# Lead-doped crystals, change in volume per atom and distance to the site's neighbours from calculation

The change in volume per atom and distance to the site's neighbours of 8 lead-doped crystals were calculated with PBE in the unnamed code and are tabulated below.

```
crystal    crystal structure                                                               defect  change in volume (%)  mean distance to neighbours (Å)
Sc3GaO6                  R-3                                           Pb-doped, cell of 40 atoms                   4.1                           2.3209
NaSb3F10                P6_3                                           Pb-doped, cell of 28 atoms                  −0.2                           2.3567
AlFe2BiO6                 R3                                           Pb-doped, cell of 40 atoms                  −0.3                           2.5409
Si2GeSn                   Pm  Pb-doped, +1.5% biaxial strain in the (010) plane, cell of 32 atoms                   0.3                           2.6771
Ga5As2P3                 R3m                                           Pb-doped, cell of 30 atoms                   3.3                           2.7160
GaSb             zinc blende                                           Pb-doped, cell of 54 atoms                   1.6                           2.9265
Cs3Sb2Br9              P-3m1                                           Pb-doped, cell of 28 atoms                   0.3                           2.9660
Tl6BiSb5               P-4m2                                           Pb-doped, cell of 24 atoms                   1.0                           3.0001
```

Across the table, change in volume per atom does not follow distance to the site's neighbours in any evident way. The distance to the site's neighbours ranges from 2.3209 Å for Pb-doped Sc3GaO6 to 3.0001 Å for Pb-doped Tl6BiSb5. The distance to the site's neighbours averages 2.8123 Å among the 4 crystals that contain antimony and 2.5637 Å among the rest.